# Crystals that contain arsenic: volume per atom, formation energy and Fermi velocity

The table lists 14 crystals that contain arsenic with their volume per atom, formation energy and Fermi velocity. All values were calculated with rev-vdW-DF2 in VASP.

| crystal | structure | volume per atom (Å³) | formation energy (eV/atom) | mean Fermi velocity (×10⁵ m/s) |
|---|---|---|---|---|
| MgSiAsP | R3m | 22.70 | -0.1317 | 3.15 |
| BSbAsP | R3m | 18.67 | -0.0104 | 12.44 |
| VGe2As | R3m | 18.69 | 0.0994 | 2.78 |
| SnPbAsF | Amm2 | 24.47 | -0.6749 | 5.20 |
| TlAuAsCl | P3m1 | 31.12 | -0.1405 | 3.06 |
| BeSiAs2 | P-6m2 | 17.96 | 0.4499 | 6.81 |
| AsS | zinc blende | 26.05 | 0.4128 | 6.77 |
| SiPbAsP | R3m | 23.47 | 0.0512 | 10.04 |
| InBSbAs | R3m | 21.56 | 0.1480 | 8.14 |
| SiGeAsP | R3m | 21.14 | 0.1989 | 9.92 |
| HfPbAsN | P3m1 | 21.89 | -0.5536 | 7.66 |
| AlSbAsP | R3m | 24.39 | 0.0790 | 8.56 |
| Ni2AsCl | P4mm | 16.98 | -0.1462 | 2.42 |
| MgReAs2 | R3m | 23.63 | 0.3571 | 2.60 |

The Fermi velocity does not follow the formation energy in any clear way here.

Not every crystal here may be possible to make. Calculations of this kind cannot tell, and some are known only on paper.